The band gap, Young's modulus and Poisson's ratio of 11 crystals of space group Pmm2 that contain phosphorus were calculated with PBEsol. The program was the unnamed code. The results are in the table.

| crystal | band gap (eV) | Young's modulus (GPa) | Poisson's ratio |
|---|---|---|---|
| Al2In4AsP5 | 1.1 | 90.0 | 0.289 |
| In6Sb3AsP2 | 0.0 | 61.6 | 0.300 |
| Al6Sb5P | 0.6 | 78.8 | 0.272 |
| AlGa3Bi3P | 0.0 | 62.1 | 0.291 |
| AlIn3SbAsP2 | 0.3 | 76.2 | 0.290 |
| Al5InP6 | 1.3 | 110.4 | 0.279 |
| In6Sb5P | 0.0 | 55.7 | 0.296 |
| Al3BAsP3 | 0.6 | 129.9 | 0.270 |
| Al6Sb3AsP2 | 0.8 | 88.0 | 0.277 |
| Al4SbAsP2 | 0.5 | 99.4 | 0.273 |
| Ga6Sb5P | 0.0 | 80.6 | 0.252 |

8 crystals in the table contain aluminium. Their mean band gap is 0.7 eV. The other crystals have a mean band gap of 0.0 eV. There is a trend. A larger band gap tends to go with a higher Young's modulus. The trend has exceptions. One is Al2In4AsP5. Its band gap is 1.1 eV, above the 0.6 eV of Al3BAsP3. But its Young's modulus, 90.0 GPa, is lower than the 129.9 GPa of Al3BAsP3. Another exception is AlIn3SbAsP2 compared with Ga6Sb5P. Its band gap is larger: 0.3 eV, while Ga6Sb5P has 0.0 eV. Still, its Young's modulus of 76.2 GPa is lower than the 80.6 GPa of Ga6Sb5P.

With PBEsol, calculated band gaps usually come out smaller than measured ones.